Films that contain oxygen and their ionisation energy, band gap and electron affinity

The table below lists the ionisation energy, band gap and electron affinity of 14 films that contain oxygen, as calculated with rSCAN in VASP. The crystal structures had been relaxed with PBE before these calculations.

| crystal | crystal structure | film | ionisation energy (eV) | band gap (eV) | electron affinity (eV) |
|---|---|---|---|---|---|
| ZnBeO2(11-20) | P3m1 | 5.9 Å | 6.461 | 3.019 | 3.442 |
| BaWO4(001) | I4_1/a | 12.9 Å | 7.311 | 4.815 | 2.496 |
| HfTiO4(100) | I-4m2 | 7.8 Å | 7.246 | 3.312 | 3.934 |
| ZrHfO4(010) | – | 10 Å, O at the surface | 7.436 | 3.772 | 3.664 |
| ZrO2(001) | P2_1/c | 10.6 Å | 7.514 | 4.318 | 3.196 |
| SnSiO4(100) | P2_1 | 9.3 Å | 8.580 | 2.980 | 5.600 |
| ZrTiO4(100) | – | 8 Å, O at the surface | 7.192 | 3.276 | 3.916 |
| PrClO(100) | P4/nmm | 4.0 Å | 5.315 | 1.066 | 4.249 |
| LiBO2(110) | I-42d | 7.4 Å | 6.899 | 6.206 | 0.693 |
| MgO(10-10) | P6_3/mmc | 18.3 Å | 5.576 | 3.634 | 1.942 |
| Y2O3(010) | Pbcn | 11.6 Å | 5.675 | 3.308 | 2.367 |
| SiGeO4(100) | Cmmm | 15.3 Å | 8.430 | 3.111 | 5.319 |
| SrSnO3(001) | Pnma | 11.6 Å | 6.247 | 1.633 | 4.614 |
| HfO2(010) | Pca2_1 | 10.1 Å | 7.461 | 3.944 | 3.517 |

The electron affinity is largest for SnSiO4(100), at 5.600 eV, and smallest for LiBO2(110), at 0.693 eV. The electron affinity and the band gap tend to move in opposite directions: where the electron affinity is larger, the band gap is usually smaller. Compare HfTiO4(100) with ZnBeO2(11-20). The electron affinity is larger for HfTiO4(100) (3.934 eV, against 3.442 eV), while the band gap of HfTiO4(100) is larger (3.312 eV, against 3.019 eV). Likewise, HfO2(010) has a larger electron affinity than Y2O3(010), 3.517 eV as opposed to 2.367 eV, but its band gap of 3.944 eV is larger than that of Y2O3(010), which is 3.308 eV.